The data set covers 13 crystals that contain palladium. Their Poisson's ratio, elastic constant C13 and transverse speed of sound are computed values, from EAM calculations run in LAMMPS 22 Jul 2025.

```
crystal	Poisson's ratio	C13 (GPa)	transverse speed of sound (km/s)
CoNiPdPt (P4mm)	0.360	174	2.1
NiPd (WC type)	0.363	99	2.1
Ni3Pd (R-3m)	0.327	94	2.5
CoNi2Pd (I-4m2)	0.341	139	2.4
Co3NiPd4 (R-3m)	0.352	125	2.4
Pd4W (I4/m)	0.397	147	1.6
AuPd (P4/mmm)	0.401	163	1.5
Pd2Pt7 (P-31m)	0.394	227	1.8
Fe2Co5Pd3 (P3m1)	0.355	113	2.4
Ag6AuPd (P4/mmm)	0.357	100	1.7
FeCo2Ni4Pd (P-4m2)	0.330	143	2.6
Ni3Pd (P-6m2)	0.327	79	2.4
Ag2Pd7 (P-31m)	0.384	127	1.9
```

In most cases, the entries with a higher transverse speed of sound are those with a lower Poisson's ratio. The trend does not hold for NiPd and Ag6AuPd. Although NiPd has the higher transverse speed of sound of the two (2.1 km/s versus 1.7 km/s), its Poisson's ratio of 0.363 is higher than that of Ag6AuPd (0.357). Of the crystals in the table, 7 contain nickel. Their mean Poisson's ratio is 0.343, whereas the others average 0.381.